Table of maximum zone-centre phonon frequency without LO shift, elastic constant C33 and elastic constant C11 for crystals that contain oxygen

These are my PBEsol results from VASP for 16 crystals that contain oxygen, listing the maximum zone-centre phonon frequency without LO shift, elastic constant C33 and elastic constant C11 of each.

```
crystal	structure	max. phonon at Γ, no LO shift (cm⁻¹)	C33 (GPa)	C11 (GPa)
ScPO4	I-4	1074	75	82.5
Rb3VO8	I-42m	958	48	75.2
GeO2	P4_12_12	908	40	46.0
YAsO4	I4_1/amd	863	319	240.5
YbYAl2O6	P-3m1	844	289	279.2
RbNaI2O8	R-3m	842	39	27.4
GeO2	rutile	817	533	296.0
ScAlO3	P6_3/mmc	782	312	328.2
CdTiO3	R3c	772	176	298.7
Mg2ZnCdO4	P3m1	620	188	166.0
Li5AgSO2	P4/mmm	607	124	105.0
MgZnCd2O4	R3m	599	210	150.0
MgZn2Cd3O6	P31m	547	199	144.2
Zn2CdO3	I-4m2	511	156	185.2
ZnCdO2	P4/mmm	479	234	234.1
SrZrSeO2	P4/mmm	402	164	286.9
```

- Crystals with a higher elastic constant C33 mostly have a higher elastic constant C11 as well, though not in every case.
- I'd point to YAsO4 and CdTiO3 as one exception. The elastic constant C33 is 319 GPa for YAsO4 and 176 GPa for CdTiO3, while the elastic constant C11 is 240.5 GPa for YAsO4 and 298.7 GPa for CdTiO3, so the elastic constant C11 of YAsO4 is lower despite its higher elastic constant C33.
- The elastic constant C11 ranges from 27.4 GPa for RbNaI2O8 up to 328.2 GPa for ScAlO3.